Crystals of three elements: maximum zone-centre phonon frequency without LO shift, elastic constant C11 and shear modulus

The table holds 14 crystals of three elements with their maximum zone-centre phonon frequency without LO shift, elastic constant C11 and shear modulus, all calculated with PET-MAD-S 1.6 using UPET.

\begin{tabular}{lrrr}
\hline
crystal & max. phonon at Γ, no LO shift (cm⁻¹) & C11 (GPa) & shear modulus (GPa) \\
\hline
Na4LiBr5 (I4/mmm) & 242.07 & 40.0 & 14.15 \\
Hg4Te3Se (I-42m) & 152.66 & 47.8 & 11.84 \\
RbCu4Te3 (P4/mmm) & 166.83 & 57.9 & 9.08 \\
Li2AuGe (F-43m) & 379.65 & 86.7 & 36.99 \\
CsLuF4 (R-3m) & 478.88 & 89.7 & 26.46 \\
Zn3CdS4 (P3m1) & 339.75 & 105.6 & 26.86 \\
SrHgN (P4\_2/mmc) & 516.43 & 131.0 & 26.82 \\
CuAuSn (R-3m) & 191.71 & 132.6 & 18.16 \\
NaYF4 (R-3m) & 457.48 & 142.0 & 36.55 \\
LaRuC (P4/nmm) & 497.16 & 187.6 & 48.05 \\
Sc3InC (Pm-3m) & 459.23 & 212.1 & 81.64 \\
AlRu2W (Heusler) & 291.52 & 311.4 & 83.10 \\
HfMoC (P31m) & 603.89 & 368.0 & 111.50 \\
Hf3TiC4 (P4/mmm) & 693.45 & 452.1 & 176.56 \\
\hline
\end{tabular}

Of all rows, Hf3TiC4 shows the highest maximum zone-centre phonon frequency without LO shift, at 693.45 cm⁻¹. The lowest maximum zone-centre phonon frequency without LO shift belongs to Hg4Te3Se, at 152.66 cm⁻¹. The shear modulus and the maximum zone-centre phonon frequency without LO shift tend to rise together in this table, although a few rows break the pattern.

AlRu2W and SrHgN do not fit the trend: shear modulus 83.10 GPa against 26.82 GPa, yet maximum zone-centre phonon frequency without LO shift 291.52 cm⁻¹ against 516.43 cm⁻¹, so the maximum zone-centre phonon frequency without LO shift of AlRu2W is lower. The 4 crystals that contain carbon have a mean maximum zone-centre phonon frequency without LO shift of 563.43 cm⁻¹, the others one of 321.70 cm⁻¹.